The minimum direct gap and effective hole mass in this table were calculated for 9 crystals that contain oxygen with LDA. The calculations were run in CP2K. Before these calculations, the structures were relaxed with PBEsol. The mean atomic mass is taken from the formula of each crystal, not from the calculations.

| crystal | structure | minimum direct gap (eV) | mean atomic mass (u) | hole mass (mₑ) |
|---|---|---|---|---|
| Si2N2O | Cmc2_1 | 5.80 | 20 | 2.2 |
| SiGeSnO6 | P1 | 3.00 | 35 | 3.5 |
| Mg3Zn5O8 | Cm | 1.39 | 33 | 0.7 |
| SiO2 | P4_32_12 | 6.82 | 20 | 1.7 |
| LaScInBiO6 | Pm | 1.89 | 60 | 2.0 |
| LaYScBiO6 | Pm | 1.81 | 58 | 2.2 |
| ZrO2 | Pca2_1 | 3.86 | 41 | 1.8 |
| Ti2CdSnO6 | R3 | 1.86 | 42 | 2.7 |
| SiO2 | P4_12_12 | 6.81 | 20 | 1.7 |

Among these crystals, SiO2 (P4_32_12) has the largest minimum direct gap, at 6.82 eV, and Mg3Zn5O8 the smallest, at 1.39 eV. In general, the mean atomic mass tends to be lower where the minimum direct gap is larger, though not in every case. LaScInBiO6 goes against this trend. Its minimum direct gap is larger than that of Mg3Zn5O8, 1.89 eV against 1.39 eV. Yet its mean atomic mass is higher, 60 u against 33 u. Calculations of this kind do not show whether all of these crystals can be made, and some of them exist only on paper.